### Table of defect formation energy and density of states near the Fermi level for point defects in crystals that contain nitrogen

The table lists the defect formation energy and density of states near the Fermi level of 18 point defects in crystals that contain nitrogen. All values were calculated with PBEsol in VASP 6.6.1.

```
crystal,crystal structure,defect,defect formation energy (eV),DOS within 0.4 eV of the Fermi level (states/eV per atom)
HfTi2N3,P-3m1,"Ti-on-Hf antisite, cell of 24 atoms",0.01,0.38
TiTa2Nb2N5,I4/mmm,"N vacancy (next to 1 Nb, 4 Ta and 1 Ti), cell of 49 atoms",1.17,0.40
Ni3N,P6_322,"Ni vacancy, cell of 23 atoms",1.01,0.71
ZrHfTiN3,I4mm,"Hf vacancy, cell of 29 atoms",3.17,0.29
TiNbCN,R3m,"H interstitial, cell of 29 atoms",1.55,0.34
TiVCN,P4/mmm,"N vacancy, cell of 31 atoms",2.57,0.53
ZrTi3N4,Pm-3m,"N vacancy (next to 6 Ti), cell of 31 atoms",2.58,0.40
TiMoN2,C2/m,"Mo vacancy (site 3 of 3), cell of 31 atoms",2.45,0.43
HfNbN2,P-6m2,"O interstitial, cell of 37 atoms",-0.05,0.30
ZrHf6InN8,Fm-3m,"N vacancy (next to 6 Hf), cell of 31 atoms",3.59,0.31
Ga2InSbN2,Imm2,"Sb-on-In antisite, cell of 30 atoms",0.37,0.18
Zr2Hf2C3N,R3m,"C-on-N antisite, cell of 32 atoms",2.08,0.16
TaNbCN,R3m,"Nb vacancy, cell of 27 atoms",2.34,0.31
Ta5NbN6,P-6,"Ta vacancy (site 2 of 4), cell of 35 atoms",4.24,0.20
NbMoCN,P3m1,"Nb vacancy, cell of 35 atoms",2.36,0.30
ZrTiN,Cmmm,"Zr vacancy, cell of 23 atoms",4.20,0.64
Hf3C2N,Immm,"H interstitial, cell of 31 atoms",1.25,0.20
Ti4CN3,Cmmm,"C-on-N antisite (site 1 of 2), cell of 32 atoms",2.01,0.34
```

Of all the crystals, the Ni vacancy in Ni3N has the highest density of states near the Fermi level. It is 0.71 states/eV per atom. At the other end stands the C-on-N antisite in Zr2Hf2C3N, with 0.16 states/eV per atom. There is no clear connection between the density of states near the Fermi level and the defect formation energy in these data. We treat neutral defects only. Atoms are exchanged with the pure elements, and the energies are given on that basis.